Elastic constant C44, density of states near the Fermi level and Young's modulus of crystals of two elements

We calculated the elastic constant C44, density of states near the Fermi level and Young's modulus of 12 crystals of two elements with optB88-vdW, using VASP, and the results are collected in the following table.

```
crystal,structure,C44 (GPa),DOS within 0.2 eV of the Fermi level (states/eV per atom),Young's modulus (GPa)
TaIr3,Cu3Au type,245,0.4,504.7
FeIr3,Cu3Au type,187,1.3,390.1
HfIr3,Cu3Au type,202,0.7,387.1
InN,rock salt,118,0.0,244.3
HfB,rock salt,58,0.6,231.0
YAl3,Cu3Au type,55,0.3,132.0
Fe3As,Cu3Au type,68,1.0,113.1
ScCu,CsCl type,48,0.7,103.4
YGa3,Cu3Au type,35,0.4,90.0
Zn3Pt,P-6m2,29,0.4,79.7
AgAu3,Cu3Au type,32,0.3,63.6
YIn3,Cu3Au type,25,0.5,62.9
```

The data suggest that the elastic constant C44 is generally higher in crystals whose Young's modulus is higher. One departure from the trend involves FeIr3 and HfIr3: FeIr3 has the higher Young's modulus of the two (390.1 GPa versus 387.1 GPa) but the lower elastic constant C44 (187 GPa versus 202 GPa). Down the group, the Young's modulus decreases at each step: YAl3 132.0 GPa, YGa3 90.0 GPa, YIn3 62.9 GPa.